We run CP2K with PBE+D3(BJ) on 6 crystals of space group P6_3/mmc and report their calculated elastic constant C33, elastic constant C13 and longitudinal speed of sound in the table.

```
crystal	C33 (GPa)	C13 (GPa)	longitudinal speed of sound (km/s)
Li3Ag	66	15.6	3.9
SrAgAs	68	24.3	4.1
CaAgAs	68	26.7	4.3
AlInSe3	130	35.2	4.2
AlInS3	164	47.3	5.8
GaInO3	264	123.4	6.5
```

The table places GaInO3 at the top in longitudinal speed of sound, with 6.5 km/s, and Li3Ag at the bottom, with 3.9 km/s. Crystals with a higher longitudinal speed of sound mostly have a higher elastic constant C13 as well. CaAgAs and AlInSe3 run against this tendency: CaAgAs has the higher longitudinal speed of sound of the two (4.3 km/s against 4.2 km/s), yet its elastic constant C13, 26.7 GPa, is lower than that of AlInSe3, 35.2 GPa.